### Lithium interstitials and their calculated defect formation energy and maximum shift of a host atom

Below are the defect formation energy and maximum shift of a host atom of 9 lithium interstitials. They were calculated with MACE-MPA-0+D3(BJ). The program was MACE.

```
crystal    crystal structure                                                                     defect  defect formation energy (eV)  max. shift of a host atom (Å)
Ta2Br5Cl3                 Cm                                          Li interstitial, cell of 31 atoms                         -2.04                           0.06
ZrTi3O8                   Cm                                          Li interstitial, cell of 37 atoms                         -1.87                           0.10
WSe2                P6_3/mmc  Li interstitial, +1% biaxial strain in the (0001) plane, cell of 25 atoms                         -1.26                           0.18
MgCl2              CdI2 type  Li interstitial, +1% biaxial strain in the (0001) plane, cell of 28 atoms                         -1.08                           0.22
Zn2SeS                 P-4m2                                          Li interstitial, cell of 33 atoms                         -0.65                           0.10
Al2InAs3                P3m1                                          Li interstitial, cell of 25 atoms                         -0.49                           0.13
MgH2                    Pbcn                                          Li interstitial, cell of 25 atoms                          0.08                           0.26
Sc3InN4                 R-3m                                          Li interstitial, cell of 33 atoms                          2.30                           0.28
FeSi                   P2_13                                          Li interstitial, cell of 33 atoms                          3.15                           0.33
```

- The defect formation energy ranges from -2.04 eV for the Li interstitial in Ta2Br5Cl3 to 3.15 eV for the Li interstitial in FeSi.
- As a rule, a higher defect formation energy goes with a larger maximum shift of a host atom in this table.
- The Li interstitial in Zn2SeS and the Li interstitial in WSe2 go against this tendency. The defect formation energy of the Li interstitial in Zn2SeS is higher, at -0.65 eV against -1.26 eV. Yet its maximum shift of a host atom is smaller, at 0.10 Å against 0.18 Å.
- The comparison of the Li interstitial in Al2InAs3 with the Li interstitial in MgCl2 also runs against the tendency. The defect formation energy is -0.49 eV for the Li interstitial in Al2InAs3 and -1.08 eV for the Li interstitial in MgCl2, so it is higher for the Li interstitial in Al2InAs3. The maximum shift of a host atom is 0.13 Å for the Li interstitial in Al2InAs3 and 0.22 Å for the Li interstitial in MgCl2, so it is smaller for the Li interstitial in Al2InAs3.

We consider neutral defects only. Each energy assumes that atoms are exchanged with the pure elements.